Let's start with the table. It has 9 crystals of three elements, and the elastic constant C13, elastic constant C12 and mean nearest-neighbour distance for each come from calculations with PET-MAD-S 1.6 in UPET.

```
crystal   structure  C13 (GPa)  C12 (GPa)  mean nearest-neighbour distance (Å)
Zn4Te3Se      I-42m         39         39                                2.542
Al4SiC2         R3m         71         58                                2.105
AlAgTe2        R-3m         40         38                                2.886
In4Sb3As      P-4m2         37         21                                2.768
Hf3CN2        P-3m1        138        109                                2.261
YAgS2          R-3m         59         68                                2.768
WS2O         P6/mmm         18         56                                2.119
Sc2SnSe4      I-4m2         19         38                                2.678
HfTi2N3      I4/mmm         96        207                                2.103
```

For mean nearest-neighbour distance, the two ends are AlAgTe2 at 2.886 Å and HfTi2N3 at 2.103 Å. There's a tendency here in the other direction. Where the mean nearest-neighbour distance is larger, the elastic constant C12 is usually lower.

Against the trend, YAgS2 has a larger mean nearest-neighbour distance than Zn4Te3Se, 2.768 Å against 2.542 Å, and an elastic constant C12 that is higher, 68 GPa against 39 GPa. So two crystals can match in mean nearest-neighbour distance and still differ in elastic constant C12: WS2O and HfTi2N3 have 2.119 Å and 2.103 Å, but 56 GPa and 207 GPa.